Table: gap between filled and empty levels and defect formation energy for oxygen interstitials

The table below lists the gap between filled and empty levels and defect formation energy of 11 oxygen interstitials, all calculated with PBEsol in Quantum ESPRESSO 7.5.

| crystal | crystal structure | defect | gap between filled and empty levels (eV) | defect formation energy (eV) |
|---|---|---|---|---|
| YPtBi | R3m | O interstitial, −1.5% biaxial strain in the (111) plane, cell of 25 atoms | 0.000 | −1.57 |
| K2PtC2 | P-3m1 | O interstitial, cell of 31 atoms | 0.525 | −0.76 |
| CuH | wurtzite | O interstitial, cell of 49 atoms | 0.655 | −1.09 |
| Al4AsP3 | I-42m | O interstitial, −0.5% biaxial strain in the (001) plane, cell of 41 atoms | 1.445 | −1.94 |
| AlGa2P3 | I-4m2 | O interstitial, cell of 31 atoms | 1.483 | −1.88 |
| SrTi2PbO6 | Amm2 | O interstitial, cell of 31 atoms | 1.719 | 1.43 |
| Tl3IBr2 | P-6m2 | O interstitial, cell of 25 atoms | 1.725 | 0.37 |
| MnP2O6 | P-31m | O interstitial, cell of 28 atoms | 2.049 | 2.91 |
| ZrTi3O8 | Cm | O interstitial, cell of 37 atoms | 2.390 | 0.86 |
| LiH2BrO | Cmcm | O interstitial, cell of 41 atoms | 2.801 | 0.62 |
| Al2GaN3 | Cm | O interstitial, cell of 37 atoms | 3.136 | 1.26 |

There is a rough trend that the gap between filled and empty levels is larger where the defect formation energy is higher. The O interstitial in K2PtC2 and the O interstitial in AlGa2P3 do not follow this. The defect formation energy of the O interstitial in K2PtC2 is higher (−0.76 eV versus −1.88 eV), but its gap between filled and empty levels of 0.525 eV is smaller than the 1.483 eV of the O interstitial in AlGa2P3. We see this again for the O interstitial in SrTi2PbO6 compared with the O interstitial in LiH2BrO: the defect formation energy is 1.43 eV for the O interstitial in SrTi2PbO6 and 0.62 eV for the O interstitial in LiH2BrO, so the O interstitial in SrTi2PbO6 has the higher defect formation energy, but the gap between filled and empty levels of the O interstitial in SrTi2PbO6 is smaller at 1.719 eV versus 2.801 eV. The largest gap between filled and empty levels in the table belongs to the O interstitial in Al2GaN3 (3.136 eV), the smallest gap between filled and empty levels to the O interstitial in YPtBi (0.000 eV). Defects are treated as neutral throughout, and their energies are for atoms exchanged with the pure elements.